## Results for crystals of three elements: band gaps

Below you will find band gaps of 12 crystals of three elements. The numbers come from HSE06 calculations run in VASP. We did not relax the structures in this step. That had already been done with r2SCAN. The average atomic mass needs no calculation of this kind, since the formula fixes it.

| crystal | band gap (eV) | mean atomic mass (u) |
|---|---|---|
| TiZnF6 (R-3) | 6.39 | 28 |
| MgWN2 (P6_3/mmc) | 1.63 | 59 |
| ScTaO4 (Cmmm) | 4.13 | 48 |
| GaIn4As5 (Cm) | 0.34 | 90 |
| TiWO5 (C2) | 3.44 | 45 |
| Cu3AgI4 (P-43m) | 2.51 | 101 |
| In4AsP3 (P-43m) | 1.15 | 78 |
| CdHg3S4 (R3m) | 0.71 | 105 |
| Cu5PdSn2 (Pmm2) | 0.00 | 83 |
| MgHg4Te5 (I-4m2) | 0.45 | 146 |
| Ta2Al3Ni (R-3m) | 0.00 | 84 |
| RbMgCl3 (P6_3/mmc) | 6.46 | 43 |

Sorting by mean atomic mass mostly sorts by band gap in reverse: crystals with a higher mean atomic mass generally show a smaller band gap. Compare CdHg3S4 with Cu5PdSn2: CdHg3S4 has the higher mean atomic mass, 105 u against 83 u, and still its band gap is larger, 0.71 eV against 0.00 eV.